Using the unnamed code at the PBEsol level, we obtain the basal-plane phonon-limited resistivity at 300 K and elastic constant C44 for 8 crystals of space group I-4m2. The table below summarizes them.

| crystal | basal-plane phonon-limited resistivity at 300 K (μΩ cm) | C44 (GPa) |
|---|---|---|
| Ti4CN2 | 35.9 | 127.87 |
| Nb4CN2 | 35.8 | 109.70 |
| BaMgGa3 | 27.5 | 45.54 |
| Zr2HfNbN4 | 25.1 | 116.48 |
| CoCuRhMo | 21.2 | 131.57 |
| ZrHfTi2N4 | 20.3 | 139.19 |
| TiTaNb2C4 | 16.5 | 188.00 |
| InAgAu2 | 7.4 | 33.86 |

For the basal-plane phonon-limited resistivity at 300 K, Ti4CN2 marks the upper end of the table at 35.9 μΩ cm, and InAgAu2 marks the lower end at 7.4 μΩ cm. Across the table, the basal-plane phonon-limited resistivity at 300 K and the elastic constant C44 vary without a recognizable pattern. Averaged over the 4 crystals that contain nitrogen, the basal-plane phonon-limited resistivity at 300 K is 29.3 μΩ cm. For the rest of the table it is 18.1 μΩ cm.